I calculated the distance to the site's neighbours and change in volume per atom of 17 point defects in crystals that contain strontium with PBEsol, using VASP, and the table lists the results.

```
crystal     crystal structure                                                               defect  mean distance to neighbours (Å)  change in volume (%)
SrInAs                   P3m1                                                               25% Na                             3.03                -2.728
SrO                 rock salt                                                             6.25% Ag                             2.58                -1.558
Ba2SrSn3O9             P4/mmm                                           Ga-doped, cell of 30 atoms                             2.00                -1.472
Sr4Sb2O                I4/mmm                                                             12.5% Bi                             2.45                -1.073
SrHfSb2Te2               Pmm2  S-doped, −0.75% biaxial strain in the (100) plane, cell of 24 atoms                             3.40                -0.891
BaSrZrTiO6                I-4                                           Hf-doped, cell of 40 atoms                             2.07                -0.281
KSrNbPO6                F-43m                                           Sc-doped, cell of 40 atoms                             2.10                 0.241
SrNb3O6                   R3m                                           Ba-doped, cell of 70 atoms                             2.67                 0.355
SrWO4                  I4_1/a                                                              12.5% N                             1.85                 1.044
SrCu4As2                 R-3m                                            K-doped, cell of 28 atoms                             3.35                 1.097
Sr3Sc2O6               I4/mmm                                           Ba-doped, cell of 33 atoms                             2.69                 1.643
Sr2IN                    R-3m                                            S-doped, cell of 28 atoms                             2.90                 2.318
SrSi2               CdI2 type                                           Sb-doped, cell of 27 atoms                             2.65                 2.389
Sr2In2O5                 Ima2                                            P-doped, cell of 36 atoms                             2.48                 2.661
Sr3AlO                  Pm-3m                                           Cl-doped, cell of 40 atoms                             2.81                 3.797
SrCuH3       cubic perovskite                                           Cd-doped, cell of 40 atoms                             2.07                 4.118
SrCdF4                   R-3m                                            S-doped, cell of 24 atoms                             2.70                10.994
```

Of the crystals listed, S-doped SrCdF4 has the largest change in volume per atom, 10.994 %, and SrInAs with 25% Na the smallest, -2.728 %. The distance to the site's neighbours does not follow the change in volume per atom in any clear way here.